Results for crystals of three elements: density and mean nearest-neighbour distance

The table below lists the density and mean nearest-neighbour distance of 12 crystals of three elements, calculated with MACE-MPA-0 in MACE.

| crystal | density (g/cm³) | mean nearest-neighbour distance (Å) |
|---|---|---|
| LiAlSi (half-Heusler) | 1.993 | 2.560 |
| Ti3Al3C4 (P3m1) | 3.628 | 2.072 |
| Ca2IN (R-3m) | 3.970 | 2.709 |
| TiVO4 (P2_12_12_1) | 4.109 | 1.857 |
| SrCaTe2 (P4/mmm) | 4.477 | 3.284 |
| CuTe2Br (P2_1/c) | 5.352 | 2.526 |
| CdPbSe2 (P3m1) | 5.659 | 2.768 |
| NbInO4 (Cmmm) | 5.801 | 2.036 |
| InAgO (P4_222) | 6.235 | 2.153 |
| MnCdTe2 (P4/mmm) | 6.503 | 2.994 |
| Hf3P2S3 (P-62m) | 7.595 | 2.550 |
| Ni3Ag3Sn2 (Amm2) | 9.464 | 2.704 |

At the top of the range for density was Ni3Ag3Sn2 with 9.464 g/cm³. At the bottom was LiAlSi with 1.993 g/cm³. No clear trend linked the mean nearest-neighbour distance to the density in this set of crystals.